The table lists the minimum direct gaps of 10 crystals that contain bismuth, calculated with HSEsol in the unnamed code. A relaxation with PBEsol precedes these calculations and supplies the crystal structures. The formula alone fixes the mean atomic mass, so this column is not a calculated result.

| crystal | mean atomic mass (u) | minimum direct gap (eV) |
|---|---|---|
| Ag5BiS4Cl2 (Amm2) | 79.0 | 0.6 |
| YAlBi2O6 (P4/mmm) | 63.0 | 0.7 |
| NbBiO4 (P-4m2) | 61.0 | 1.8 |
| ScAlBi2O6 (P4/mmm) | 58.6 | 2.1 |
| NbBiO4 (Cmmm) | 61.0 | 2.3 |
| InBiF4 (Cmmm) | 66.6 | 2.6 |
| AgBiF4 (Cmmm) | 65.5 | 3.2 |
| SrBiSbO6 (P312) | 57.2 | 3.3 |
| ScAl2BiO6 (R3) | 40.4 | 4.1 |
| KBiF4 (Cmmm) | 54.0 | 5.2 |

The minimum direct gap ranges from 0.6 eV for Ag5BiS4Cl2 to 5.2 eV for KBiF4. A larger minimum direct gap tends to go with a lower mean atomic mass in this table. The tendency does not hold between InBiF4 and NbBiO4 (P-4m2): the minimum direct gap is 2.6 eV for InBiF4 and 1.8 eV for NbBiO4 (P-4m2), but the mean atomic mass is 66.6 u for InBiF4 and 61.0 u for NbBiO4 (P-4m2), so InBiF4 has the higher mean atomic mass. Another exception involves AgBiF4 and ScAlBi2O6. The minimum direct gap of AgBiF4 is larger than that of ScAlBi2O6, at 3.2 eV versus 2.1 eV, but its mean atomic mass of 65.5 u is higher than the 58.6 u of ScAlBi2O6.